Calculated entropy at 298 K, heat capacity at 300 K, Young's modulus and maximum zone-centre phonon frequency without LO shift for crystals that contain oxygen

The table lists the entropy at 298 K, heat capacity at 300 K, Young's modulus and maximum zone-centre phonon frequency without LO shift of 6 crystals that contain oxygen, calculated with PBEsol in VASP.

```
crystal  structure  entropy at 298 K (J/(K·mol of atoms))  isobaric heat capacity at 300 K (J/(K·mol of atoms))  Young's modulus (GPa)  max. phonon at Γ, no LO shift (cm⁻¹)
Ta2PbO6      P-31m                                  24.71                                                 19.54                    119                                750.77
TiO2        P2_1/c                                  14.05                                                 18.11                    262                                778.27
MgZn3O4         Cm                                  20.81                                                 19.70                    113                                547.48
BaO      rock salt                                  36.61                                                 24.14                     97                                 78.34
AlInO3         R3c                                  16.02                                                 18.41                    257                                676.38
Zr3HfO8      I-42m                                  19.14                                                 19.39                    201                                694.18
```

A higher maximum zone-centre phonon frequency without LO shift tends to go with a lower heat capacity at 300 K. One exception is Ta2PbO6 compared with AlInO3: a higher maximum zone-centre phonon frequency without LO shift (750.77 cm⁻¹ against 676.38 cm⁻¹), but a higher heat capacity at 300 K (19.54 J/(K·mol of atoms) against 18.41 J/(K·mol of atoms)). At 778.27 cm⁻¹, the maximum zone-centre phonon frequency without LO shift of TiO2 is the highest in the table. At 78.34 cm⁻¹, that of BaO is the lowest.